For 11 crystals that contain oxygen, we calculated the volume per atom and band gap with PBE+D3(BJ), using VASP 6.6.1. The results are given below. Unlike the other columns, the mean atomic mass is derived from the formula rather than calculated.

```
crystal        structure  volume per atom (Å³)  mean atomic mass (u)  band gap (eV)
La3YI4O4            I4mm                  25.2                 89.77          3.270
Ta4Se7O             P3m1                  19.9                107.72          0.000
CdSn3O4             Pmm2                  17.1                 66.57          0.000
Mg2CdSn5O8            Pm                  17.1                 55.16          0.188
SbAsO4            P2_1/m                  14.9                 43.45          3.072
VAlSe2O2           P-6m2                  14.6                 44.64          0.000
BaO10             P4/mcc                  14.3                 27.03          0.000
Sr2CaCu2Sb2O8     I4/mmm                  14.1                 47.59          0.000
HfGa2CdO6          P-3m1                  11.9                 52.63          1.165
GeO2            P4_2/mnm                   9.6                 34.88          1.384
BeO            rock salt                   5.9                 12.51          8.408
```

The largest volume per atom in the set belongs to La3YI4O4, at 25.2 Å³, while BeO has the smallest volume per atom, at 5.9 Å³. A higher mean atomic mass is, in most cases, accompanied by a larger volume per atom. HfGa2CdO6 departs from this trend. Its mean atomic mass is higher than that of SbAsO4 (52.63 u against 43.45 u), yet its volume per atom is smaller (11.9 Å³ against 14.9 Å³).